Calculations with PBE in SIESTA gave the maximum atomic spin moments of 19 crystals that contain vanadium, which are listed here. The crystal structures had been relaxed beforehand with PBEsol. Unlike the other columns, the mean atomic mass follows directly from the formula.

| crystal | structure | max. spin moment of an atom (μB) | mean atomic mass (u) |
|---|---|---|---|
| SrVSb2 | I4/mmm | 0.67 | 95.5 |
| VGa3 | Pm-3n | 2.17 | 65.0 |
| Ta3V2CrC6 | C2/m | 1.55 | 64.1 |
| Hf2NbVO8 | Cmm2 | 1.67 | 52.4 |
| HfVO4 | Pc | 0.98 | 48.9 |
| VSeO | Cmmm | 1.42 | 48.6 |
| TaNb2VO8 | Cmm2 | 1.97 | 45.5 |
| Sr2VSbO6 | Amm2 | 0.70 | 44.4 |
| Nb2VMoO6 | R3 | 1.71 | 42.9 |
| Ti2VWO8 | C222 | 1.72 | 38.2 |
| HfTiV2O8 | P1 | 0.99 | 38.0 |
| HfTiV2O8 | Cm | 0.93 | 38.0 |
| LiVGaS4 | Imma | 1.06 | 36.5 |
| TiNb2VO8 | Cm | 1.66 | 34.4 |
| TiNb2VO8 | Cmm2 | 1.85 | 34.4 |
| TiNbV2O8 | Cmm2 | 1.39 | 30.9 |
| VCr2O6 | P-42_1m | 2.20 | 27.9 |
| TiVO4 | Pmn2_1 | 0.97 | 27.1 |
| NaVO2 | C2/m | 1.49 | 26.5 |

The mean atomic mass varies without clear dependence on the maximum atomic spin moment in this table. VGa3 and VCr2O6 have nearly the same maximum atomic spin moment (2.17 μB and 2.20 μB), but their mean atomic mass differs clearly: 65.0 u against 27.9 u.

Calculations of this kind say nothing about whether each of these crystals can be prepared. Several are hypothetical.